Calculated band gaps of crystals of space group P4/mmm that contain oxygen

vdW-DF-cx calculations in SIESTA give the band gaps of the 10 crystals of space group P4/mmm that contain oxygen listed here. The structures were relaxed beforehand with PBE. The mean atomic mass needs no calculation beyond the formula.

```
crystal,mean atomic mass (u),band gap (eV)
BaSrHf2O6,67.79,3.532
BaHf2PbO6,79.75,3.251
Ba2SrZr3O9,52.00,3.062
Ba2TiSnO6,53.72,1.971
NbGaPb2O6,67.30,1.209
Ba2SrSn3O9,57.49,0.202
La2MnAlO6,45.57,0.000
La2MnFeO6,48.46,0.000
La2VFeO6,48.06,0.000
Sr2HfTaO6,63.07,0.000
```

Crystals with a higher mean atomic mass mostly have a larger band gap as well. Compare Sr2HfTaO6 with Ba2SrZr3O9: mean atomic mass 63.07 u against 52.00 u, band gap 0.000 eV against 3.062 eV. The mean atomic mass of Sr2HfTaO6 is higher, and still its band gap is smaller. The mean atomic mass hardly differs between BaSrHf2O6 (67.79 u) and NbGaPb2O6 (67.30 u), while the band gap does (3.532 eV against 1.209 eV). Averaged over the 5 crystals that contain barium, the band gap is 2.404 eV, against 0.242 eV for the others.